### Reading a table of point defects in crystals that contain gold: substitution energy and density of states near the Fermi level

Consider the following 8 point defects in crystals that contain gold. Their substitution energy and density of states near the Fermi level were calculated using VASP 6.6.1 at the r2SCAN level, and the results are given in the table.

```
crystal   crystal structure                      defect  substitution energy (eV)  DOS within 0.4 eV of the Fermi level (states/eV per atom)
TiAu                 P4/nmm  Cd-doped, cell of 32 atoms                     0.808                                                      0.526
Au5Sn                   R32  Ta-doped, cell of 24 atoms                     0.533                                                      0.335
Ag3Au            Cu3Au type  Ga-doped, cell of 32 atoms                     0.259                                                      0.264
RbIn2Au4             I4/mcm  Cs-doped, cell of 28 atoms                     0.219                                                      0.326
Ag6Au7                 R-3m  Pb-doped, cell of 52 atoms                     0.005                                                      0.260
Ga2InAu2           P6_3/mmc  Al-doped, cell of 30 atoms                    -0.050                                                      0.301
SrGa2Au2               Cmme  Al-doped, cell of 30 atoms                    -0.182                                                      0.398
AuSnSb                P2_13   S-doped, cell of 24 atoms                    -0.199                                                      0.356
```

No clear tendency links the densities of states near the Fermi level to the substitution energies of these crystals.